**Table of lattice parameter c, elastic constant C11 and basal-plane Drude plasma energy for crystals of space group P6/mmm that contain boron**

The table lists the lattice parameter c, elastic constant C11 and basal-plane Drude plasma energy of 6 crystals of space group P6/mmm that contain boron, calculated with PBE in GPAW 26.7.0.

```json
[
  {"crystal": "TiB2", "c (Å)": 3.23, "C11 (GPa)": 653.8, "basal-plane Drude plasma energy (eV)": 3.737},
  {"crystal": "HfB2", "c (Å)": 3.50, "C11 (GPa)": 595.9, "basal-plane Drude plasma energy (eV)": 4.769},
  {"crystal": "YB2", "c (Å)": 3.85, "C11 (GPa)": 366.9, "basal-plane Drude plasma energy (eV)": 5.375},
  {"crystal": "VB2", "c (Å)": 3.04, "C11 (GPa)": 676.6, "basal-plane Drude plasma energy (eV)": 5.673},
  {"crystal": "NbB2", "c (Å)": 3.32, "C11 (GPa)": 595.5, "basal-plane Drude plasma energy (eV)": 8.319},
  {"crystal": "TaB2", "c (Å)": 3.33, "C11 (GPa)": 601.3, "basal-plane Drude plasma energy (eV)": 8.890}
]
```

- VB2 has the highest elastic constant C11 in the table (676.6 GPa). The lowest elastic constant C11 is found for YB2 (366.9 GPa).
- As a rule, a higher elastic constant C11 goes with a smaller lattice parameter c, though not in every case.
- Compare HfB2 (elastic constant C11 595.9 GPa, lattice parameter c 3.50 Å) with NbB2 (elastic constant C11 595.5 GPa, lattice parameter c 3.32 Å). The elastic constant C11 is higher for HfB2, but the lattice parameter c is larger, contrary to the tendency.
- In the series VB2 676.6 GPa, NbB2 595.5 GPa, TaB2 601.3 GPa, one element moves down its group at each step, but the elastic constant C11 does not change in one direction throughout.